Crystals of space group C2/m and their calculated net spin moment per atom and band gap on the k-point mesh

For 11 crystals of space group C2/m, the table gives the net spin moment per atom and band gap on the k-point mesh. These are calculated values, obtained with r2SCAN in VASP. Before these calculations, the structures were relaxed with a different method, PBE+U. A gap below 0.1 eV counts as zero. The mean atomic mass is not a result of the calculations. It follows directly from the formula of each crystal. Whether all of these crystals can be made is not something these calculations reveal. Some exist only on paper.

<table>
<tr><th>crystal</th><th>net moment per atom (μB)</th><th>gap on the k-point mesh (eV)</th><th>mean atomic mass (u)</th></tr>
<tr><td>Fe2CoCu3O6</td><td>1.10</td><td>0.0</td><td>38.1</td></tr>
<tr><td>Li4Mn3NiO8</td><td>0.81</td><td>0.2</td><td>23.7</td></tr>
<tr><td>Mg3VNi3O8</td><td>0.47</td><td>0.6</td><td>28.5</td></tr>
<tr><td>MnCo2MoO8</td><td>0.42</td><td>0.1</td><td>33.1</td></tr>
<tr><td>LiV3CoO8</td><td>0.38</td><td>0.1</td><td>26.7</td></tr>
<tr><td>Li3Ti4Cr2O13</td><td>0.23</td><td>0.0</td><td>23.8</td></tr>
<tr><td>Na3Cr2SbO6</td><td>0.00</td><td>0.5</td><td>32.6</td></tr>
<tr><td>Na2NiF5</td><td>0.00</td><td>1.1</td><td>25.0</td></tr>
<tr><td>TiVCuO4</td><td>0.00</td><td>0.0</td><td>32.3</td></tr>
<tr><td>BaFe4O6</td><td>0.00</td><td>0.0</td><td>41.5</td></tr>
<tr><td>Sr2CoSbO6</td><td>0.00</td><td>0.8</td><td>45.2</td></tr>
</table>

Knowing the net spin moment per atom of a crystal in this table tells us little about its band gap on the k-point mesh. Of the crystals in the table, 3 contain nickel. Their mean band gap on the k-point mesh is 0.6 eV, while that of the others is 0.2 eV.